### Crystals with the antifluorite structure: calculated band gaps

For 10 crystals with the antifluorite structure, the band gaps were calculated with PBEsol. The program used was FLEUR. The table below shows the results. All structures had first been relaxed with r2SCAN. The properties were then calculated with another method. Unlike the other columns, the mean atomic mass is fixed by the formula and needs no calculation.

| crystal | band gap (eV) | mean atomic mass (u) |
|---|---|---|
| Ag2Pt | 0.00 | 136.9 |
| Na2Se | 2.01 | 41.7 |
| K2Se | 2.05 | 52.4 |
| Ru2P | 0.00 | 77.7 |
| Zn2Si | 0.00 | 52.9 |
| Cu2Se | 0.00 | 68.7 |
| Cd2Cu | 0.00 | 96.1 |
| K2Te | 2.09 | 68.6 |
| Rb2Se | 1.75 | 83.3 |
| Li2Se | 2.83 | 31.0 |

Consider the series Li2Se 2.83 eV, Na2Se 2.01 eV, K2Se 2.05 eV, Rb2Se 1.75 eV. One element is replaced by the next one down the same group, but the band gap does not change in one direction only. The table shows a tendency for the mean atomic mass to decrease as the band gap increases. Some crystals do not fit this tendency. Compare Rb2Se and Zn2Si. Rb2Se has the larger band gap, 1.75 eV against 0.00 eV. Its mean atomic mass, however, is higher: 83.3 u against 52.9 u. For the 5 crystals that contain selenium, the mean band gap is 1.73 eV, compared with 0.42 eV for the others.

A band gap from PBEsol is usually smaller than the measured band gap of the same crystal.